This table covers 7 crystals of space group R3m that contain carbon. For each, it gives the Poisson's ratio and bulk modulus, calculated with SevenNet-l3i5 in SevenNet.

| crystal | Poisson's ratio | bulk modulus (GPa) |
|---|---|---|
| VMoC | 0.371 | 224 |
| NbWC | 0.366 | 208 |
| TiVSiC | 0.345 | 196 |
| TiCrAsC | 0.339 | 175 |
| TiTaSiC | 0.315 | 163 |
| TiNbSiC | 0.309 | 157 |
| Si3GeSn2C4 | 0.295 | 142 |

The bulk modulus is highest for VMoC, at 224 GPa, and lowest for Si3GeSn2C4, at 142 GPa. Ranking the crystals by Poisson's ratio gives the same ranking as by bulk modulus. There is no exception. For the 4 crystals that contain silicon, the bulk modulus averages 164 GPa. The remaining crystals average 202 GPa.